The values in this table come from rVV10 calculations in the unnamed code and cover the formation energy and minimum direct gap of 9 crystals of space group P-3m1.

| crystal | formation energy (eV/atom) | minimum direct gap (eV) |
|---|---|---|
| Y2O3 | -3.7444 | 4.285 |
| Hf3Se2S4 | -1.5563 | 1.321 |
| Sc2Ge2Se5 | -1.0058 | 0.837 |
| Sc2Ge2Te5 | -0.6664 | 0.850 |
| NiPtO4 | -0.6539 | 0.523 |
| PtSnS4 | -0.4741 | 1.241 |
| MoTeSe | -0.3595 | 1.128 |
| GeSb4Te7 | -0.1184 | 0.151 |
| WMoTe4 | -0.0761 | 0.819 |

Of all entries, WMoTe4 reaches the highest formation energy (-0.0761 eV/atom), while Y2O3 shows the lowest (-3.7444 eV/atom). The table shows a tendency for the formation energy to decrease as the minimum direct gap increases. PtSnS4 departs from this tendency: its minimum direct gap is larger than that of Sc2Ge2Se5 (1.241 eV against 0.837 eV), yet its formation energy is higher (-0.4741 eV/atom against -1.0058 eV/atom).